### Computed values of band gaps for crystals of space group Amm2

For this report, the band gaps of 10 crystals of space group Amm2 were calculated with AM05 using Quantum ESPRESSO, and the results are collected in the following table. Before these calculations, the structures of the crystals had been relaxed with a different method, r2SCAN. The column for mean atomic mass follows from the formula alone and is therefore not a calculated result.

\begin{tabular}{lrr}
\hline
crystal & band gap (eV) & mean atomic mass (u) \\
\hline
W2SiGe3 & 0.000 & 102.28 \\
Ba2TiPbO6 & 0.629 & 62.57 \\
W2Si3Ge & 0.000 & 87.43 \\
Ba2TiSnO6 & 2.096 & 53.72 \\
PtIrRuMo3 & 0.000 & 129.37 \\
Ba2ScTaO6 & 1.513 & 59.66 \\
BaTiO3 & 2.138 & 46.64 \\
RbNbO3 & 2.361 & 45.27 \\
NaNbO3 & 2.129 & 32.78 \\
Zr5HfAl2N2 & 0.000 & 71.66 \\
\hline
\end{tabular}

Among the 6 crystals that contain oxygen, the band gap averages 1.811 eV, whereas the other crystals average 0.000 eV. There is a tendency in the table for a larger band gap to go together with a lower mean atomic mass, even if not every crystal fits it. BaTiO3 does not follow this trend, however: its band gap is larger than that of NaNbO3 (2.138 eV against 2.129 eV), yet its mean atomic mass, 46.64 u, is higher than the 32.78 u of NaNbO3.

The band gaps from AM05 are usually smaller than the measured band gaps.